Crystals that contain scandium: shear modulus and longitudinal speed of sound

Calculations with PET-OMat-S in UPET 0.3.1 give the shear modulus and longitudinal speed of sound of the 9 crystals that contain scandium shown in the table.

```
crystal             structure  shear modulus (GPa)  longitudinal speed of sound (km/s)
Sc2AlGaN4                  Cm                  121                                8.63
YSc2Ga2InN6                Cm                   76                                6.47
YSc2Ga2N5                 R3m                   62                                6.84
Sc2AlIn3N6               P31m                   57                                6.40
ScTiO3       cubic perovskite                   54                                8.03
ScAlAs2                P4/mmm                   43                                5.47
YSc3In4N8                P3m1                   42                                5.80
ScTl3C3              P6_3/mmc                   37                                3.74
ScAg                CsCl type                   23                                4.15
```

The longitudinal speed of sound ranges from 3.74 km/s for ScTl3C3 to 8.63 km/s for Sc2AlGaN4. In general, the higher the shear modulus, the higher the longitudinal speed of sound, although the trend is not strict. An exception: YSc2Ga2InN6 has a higher shear modulus than ScTiO3 (76 GPa and 54 GPa), but the longitudinal speed of sound of YSc2Ga2InN6, 6.47 km/s, is lower than that of ScTiO3, 8.03 km/s. Of the crystals in the table, 3 contain gallium. Their mean longitudinal speed of sound is 7.31 km/s, against 5.60 km/s for the others.